## Computed effective electron mass and band gap of crystals of space group P2 that contain oxygen

Calculations with PBEsol, performed in CP2K, yield the effective electron mass and band gap of the 12 crystals of space group P2 that contain oxygen listed below. The geometries on which these values rest were obtained by relaxation with r2SCAN. Unlike the other columns, the mean atomic mass is obtained from the formula and not from calculation.

```
crystal    electron mass (mₑ)  mean atomic mass (u)  band gap (eV)
SiGeO4                  0.499                  27.5           4.28
MgCdMo2O8               1.572                  38.1           2.39
YTaNbAlO8               4.231                  43.1           3.39
YScTaNbO8               2.103                  44.6           3.64
LaYNb2O8                1.720                  45.1           3.35
YTaNbInO8               1.771                  50.5           3.31
HfSn3O8                 0.268                  55.2           2.25
LuYTaNbO8               3.609                  55.5           3.52
LuTa2AlO8               2.266                  57.7           3.60
Lu2TaNbO8               4.195                  62.6           3.50
LuYTa2O8                1.779                  62.8           4.03
LaLuTa2O8               1.750                  67.0           3.98
```

The band gap ranges from 2.25 eV for HfSn3O8 to 4.28 eV for SiGeO4. A relation between the band gap and the mean atomic mass is not apparent from these data. The 8 crystals that contain tantalum have a mean band gap of 3.62 eV. For the remaining crystals the mean is 3.07 eV.